### Calculated volume per atom, Fermi velocity and product of resistivity and mean free path across crystals that contain silicon

For 18 crystals that contain silicon, the table reports volume per atom, Fermi velocity and product of resistivity and mean free path. All entries come from r2SCAN calculations run in the unnamed code.

```
crystal                volume per atom (Å³)  mean Fermi velocity (×10⁵ m/s)  resistivity × mean free path (×10⁻¹⁶ Ω m²)
La2AlSi (Amm2)                        27.65                           2.653                                       19.82
CaSi2 (fluorite)                      24.11                           6.100                                       12.91
YSi2 (R-3m)                           20.95                           5.773                                       15.97
Cu3Si (I4/mmm)                        11.59                           9.473                                        9.26
TiWSi (P3m1)                          15.97                           2.345                                       31.25
SrAlSi (P-6m2)                        24.94                           6.009                                       19.77
PtRhSi (half-Heusler)                 14.79                           9.303                                        9.44
TaWSiC (Pmm2)                         13.56                           4.187                                       15.15
La2InSi (Amm2)                        29.55                           2.390                                       20.84
RuMoSiC (P3m1)                        12.08                           3.130                                        9.20
La2SiGe (Amm2)                        26.50                           3.120                                       18.51
TaWSiC (P3m1)                         13.13                           3.362                                       12.04
TiTaSi (P3m1)                         16.64                           3.879                                       13.31
PtSiGe (half-Heusler)                 16.88                           9.674                                        8.93
Pd2SiGe (P4/mmm)                      15.20                           7.300                                        8.98
WSi (CsCl type)                       14.00                           4.826                                        4.52
WMoSiC (Pmm2)                         12.88                           3.929                                       13.36
VWSiC (Pmm2)                          12.46                           2.874                                       15.46
```

PtSiGe has the highest Fermi velocity in the table, at 9.674 ×10⁵ m/s, and TiWSi the lowest, at 2.345 ×10⁵ m/s. Sorting by product of resistivity and mean free path shows a tendency: the larger the product of resistivity and mean free path, the lower the Fermi velocity, with some departures. Consider SrAlSi and RuMoSiC. Although the product of resistivity and mean free path of SrAlSi is larger (19.77 ×10⁻¹⁶ Ω m² against 9.20 ×10⁻¹⁶ Ω m²), its Fermi velocity is higher: 6.009 ×10⁵ m/s against 3.130 ×10⁵ m/s. The comparison of YSi2 with TaWSiC (P3m1) runs against the tendency too: product of resistivity and mean free path is 15.97 ×10⁻¹⁶ Ω m² for YSi2 and 12.04 ×10⁻¹⁶ Ω m² for TaWSiC (P3m1), so YSi2 has the larger product of resistivity and mean free path, but Fermi velocity is 5.773 ×10⁵ m/s for YSi2 and 3.362 ×10⁵ m/s for TaWSiC (P3m1), which makes it higher for YSi2. The 3 crystals that contain lanthanum have a mean Fermi velocity of 2.721 ×10⁵ m/s, the others one of 5.478 ×10⁵ m/s.